### Scandium vacancies in crystals that contain nitrogen: defect formation energy, maximum shift of a host atom and maximum gap near the Fermi level

Here are defect formation energy, maximum shift of a host atom and maximum gap near the Fermi level of 11 scandium vacancies in crystals that contain nitrogen. Every number comes from an r2SCAN calculation in VASP.

| crystal | crystal structure | defect | defect formation energy (eV) | max. shift of a host atom (Å) | max. gap near the Fermi level (eV) |
|---|---|---|---|---|---|
| Sc5GaN6 | C2/m | Sc vacancy (site 3 of 3), cell of 35 atoms | 9.72 | 0.22 | 1.2 |
| ScAlN2 | R3m | Sc vacancy, cell of 27 atoms | 9.31 | 0.25 | 1.7 |
| Y2Sc3InN6 | C2/m | Sc vacancy (site 1 of 2), cell of 23 atoms | 9.90 | 0.17 | 1.0 |
| YScInN3 | Imm2 | Sc vacancy, cell of 29 atoms | 9.33 | 0.26 | 1.8 |
| YSc2In3N6 | Cm | Sc vacancy (site 1 of 2), cell of 23 atoms | 9.46 | 0.21 | 0.8 |
| Sc3AlN4 | C2/m | Sc vacancy (site 1 of 2), cell of 31 atoms | 9.61 | 0.20 | 1.2 |
| Y2ScAlN4 | R3m | Sc vacancy, cell of 31 atoms | 9.91 | 0.14 | 0.5 |
| ScGaN2 | P3m1 | Sc vacancy, cell of 35 atoms | 10.06 | 0.23 | 0.8 |
| ScInN2 | Pmc2_1 | Sc vacancy, cell of 31 atoms | 10.17 | 0.63 | 0.7 |
| YScAlInN4 | P2/m | Sc vacancy, cell of 31 atoms | 9.11 | 0.14 | 1.5 |
| ScAl2InN4 | P3m1 | Sc vacancy, cell of 31 atoms | 9.69 | 0.21 | 0.9 |

There is no discernible trend of maximum gap near the Fermi level with maximum shift of a host atom among these entries. The energies are for neutral defects, and atoms added or removed are exchanged with the pure elements.